### A table of maximum gap near the Fermi level and distance to the site's neighbours for point defects in crystals that contain antimony

The table below lists the maximum gap near the Fermi level and distance to the site's neighbours of 15 point defects in crystals that contain antimony, all calculated with r2SCAN in VASP 6.6.1.

| crystal | crystal structure | defect | max. gap near the Fermi level (eV) | mean distance to neighbours (Å) |
|---|---|---|---|---|
| BSb | zinc blende | Be-doped, cell of 32 atoms | 0.77 | 2.343 |
| AlInSbP | R3m | 25% Be | 0.58 | 2.406 |
| GaAlSb2 | Cm | 12.5% Si | 0.90 | 2.456 |
| Al3GaSb4 | R3m | Si-doped, cell of 32 atoms | 0.95 | 2.465 |
| NbFeSb | half-Heusler | W-doped, cell of 24 atoms | 0.54 | 2.510 |
| AlGa2SbP2 | P3m1 | Sn-doped, cell of 24 atoms | 0.31 | 2.562 |
| AgSbO3 | Fd-3m | Au-doped, cell of 40 atoms | 0.53 | 2.567 |
| Al2SbP | R3m | Sn-doped, cell of 28 atoms | 0.46 | 2.599 |
| Al4Sb3As | Amm2 | Zn-doped, cell of 32 atoms | 0.64 | 2.599 |
| MnSbS2Br | C2/m | 25% Cr | 0.60 | 2.619 |
| AlGa3Sb2P2 | Cm | Te-doped, cell of 32 atoms | 0.43 | 2.710 |
| KSbO3 | R-3 | Pb-doped, cell of 40 atoms | 3.22 | 2.742 |
| Al4GaSb5 | Imm2 | 10% Te | 1.11 | 2.764 |
| K2Mg2SbAs | C2/c | Te-doped, cell of 24 atoms | 1.76 | 2.982 |
| NaCdSb | Pnma | 12.5% Te | 0.29 | 3.242 |

The largest maximum gap near the Fermi level in the table belongs to Pb-doped KSbO3, at 3.22 eV, and the smallest maximum gap near the Fermi level to NaCdSb with 12.5% Te, at 0.29 eV. In this table, distance to the site's neighbours and maximum gap near the Fermi level show no clear relation. Similar distances to the site's neighbours, 2.710 Å for Te-doped AlGa3Sb2P2 and 2.742 Å for Pb-doped KSbO3, go here with clearly different maximum gaps near the Fermi level, 0.43 eV and 3.22 eV.